This table covers 11 crystals that contain aluminium. Its columns hold the mean nearest-neighbour distance and density, which we obtain from MACE-MPA-0+D3(BJ) calculations in MACE 0.3.16. The formula gives the mean atomic mass directly, independent of the calculations.

<table>
<tr><th>crystal</th><th>mean atomic mass (u)</th><th>mean nearest-neighbour distance (Å)</th><th>density (g/cm³)</th></tr>
<tr><td>Al2AsP (P-4m2)</td><td>39.96</td><td>2.388</td><td>3.11</td></tr>
<tr><td>Al4As3P (Cm)</td><td>45.46</td><td>2.414</td><td>3.40</td></tr>
<tr><td>AlInP2 (P3m1)</td><td>50.94</td><td>2.409</td><td>3.69</td></tr>
<tr><td>AlGaAsP (Pmm2)</td><td>50.65</td><td>2.387</td><td>3.92</td></tr>
<tr><td>ZnAl2SiN4 (Pm)</td><td>25.43</td><td>1.812</td><td>4.02</td></tr>
<tr><td>Sc3Al2N5 (Immm)</td><td>25.89</td><td>2.115</td><td>4.24</td></tr>
<tr><td>Al2BSbAs2 (Cm)</td><td>56.06</td><td>2.256</td><td>4.45</td></tr>
<tr><td>Al2GaInSb4 (P-4m2)</td><td>90.69</td><td>2.679</td><td>4.99</td></tr>
<tr><td>YSc2Al2InN6 (C2)</td><td>35.97</td><td>2.116</td><td>5.41</td></tr>
<tr><td>LaYScAlO6 (I-4)</td><td>39.57</td><td>2.015</td><td>5.65</td></tr>
<tr><td>AlGaIn2O6 (P-3m1)</td><td>42.23</td><td>1.970</td><td>6.14</td></tr>
</table>

The mean nearest-neighbour distance ranges from 1.812 Å for ZnAl2SiN4 to 2.679 Å for Al2GaInSb4. Crystals with a larger mean nearest-neighbour distance mostly have a higher mean atomic mass as well.

Compare Al4As3P and Al2BSbAs2. The mean nearest-neighbour distance of Al4As3P is larger, 2.414 Å against 2.256 Å, but its mean atomic mass is lower: 45.46 u against 56.06 u. The trend fails for YSc2Al2InN6 and AlGaIn2O6 too. Here YSc2Al2InN6 carries the larger mean nearest-neighbour distance (2.116 Å against 1.970 Å), while the mean atomic mass of YSc2Al2InN6, 35.97 u, is lower than the 42.23 u of AlGaIn2O6.

Whether all of these crystals can be made remains open, since calculations of this kind do not settle it. Some exist only on paper.